Calculations with LDA in SIESTA yield the volume per atom, density of states near the Fermi level and density of 13 crystals of space group P-6m2, which the table collects. The column of mean atomic mass follows from the chemical formula and was not calculated.

| crystal | mean atomic mass (u) | volume per atom (Å³) | DOS within 0.2 eV of the Fermi level (states/eV per atom) | density (g/cm³) |
|---|---|---|---|---|
| NiIr3 | 159 | 13.09 | 1.3 | 20.15 |
| Pt3Ru3W2 | 157 | 14.15 | 0.6 | 18.42 |
| RhRu3 | 102 | 13.19 | 0.8 | 12.78 |
| WPBr | 98 | 17.45 | 0.8 | 9.35 |
| ZrMoTe4 | 116 | 26.36 | 0.4 | 7.33 |
| In2CO | 64 | 15.13 | 0.1 | 7.07 |
| TiMoTe2Se2 | 93 | 22.35 | 0.5 | 6.90 |
| GaInN2 | 53 | 12.97 | 0.0 | 6.80 |
| Al2CuAg | 56 | 14.29 | 0.3 | 6.55 |
| NbReS4 | 68 | 17.23 | 0.7 | 6.54 |
| NbWS4 | 67 | 17.54 | 0.4 | 6.39 |
| ScGa3C3 | 41 | 13.49 | 0.5 | 5.10 |
| MgCuO2 | 30 | 10.54 | 0.4 | 4.72 |

No crystal here exceeds NiIr3 in density, and none falls below MgCuO2. The density and the mean atomic mass mostly rise together: crystals with a higher density usually show a higher mean atomic mass. GaInN2 and NbWS4 go against this tendency: GaInN2 has the higher density of the two (6.80 g/cm³ against 6.39 g/cm³), yet its mean atomic mass, 53 u, is lower than that of NbWS4, 67 u. The lower density of NbWS4 despite its heavier atoms follows from its volume per atom, 17.54 Å³, compared with 12.97 Å³ for GaInN2.